Density, formation energy and effective electron mass computed for crystals that contain sodium

We calculated the density, formation energy and effective electron mass of 15 crystals that contain sodium with LDA, using GPAW, and the results are collected in the following table.

```
crystal              density (g/cm³)  formation energy (eV/atom)  electron mass (mₑ)
Na2TaNbO6 (R3)                 6.039                      -2.920                0.72
NaSbO3 (R3c)                   5.777                      -1.884                0.50
NaGaF4 (R-3m)                  4.410                      -2.781                0.53
NaAg2SbS4 (I-42m)              4.305                      -0.387                0.12
NaYF4 (R-3m)                   4.059                      -3.891                0.56
NaAg2PS4 (P-42c)               3.935                      -0.443                0.24
Na2MgZnAs2 (P-4m2)             3.908                      -0.537                0.07
NaAg2PS4 (P-42_1m)             3.893                      -0.449                0.24
RbNaPb2Cl6 (P4/mmm)            3.684                      -1.443                0.60
NaLi2Sb (Heusler)              3.570                      -0.631                0.26
NaSrLiGeS4 (I-4)               3.163                      -1.324                0.51
Na2TeH2O (Pm)                  3.055                      -0.886                0.30
Na2H2SeO (Pm)                  2.725                      -1.012                0.32
RbNa5S6 (Amm2)                 2.403                      -0.914                0.34
Na3P (P6_3/mmc)                1.899                      -0.376                0.08
```

For most of the crystals, a larger effective electron mass goes together with a lower formation energy. One departure from the trend involves NaAg2SbS4 and Na2MgZnAs2: NaAg2SbS4 has the larger effective electron mass of the two (0.12 mₑ versus 0.07 mₑ) but the higher formation energy (-0.387 eV/atom versus -0.537 eV/atom). Separating the 3 crystals that contain phosphorus from the others gives mean values of the effective electron mass of 0.19 mₑ and 0.40 mₑ, respectively.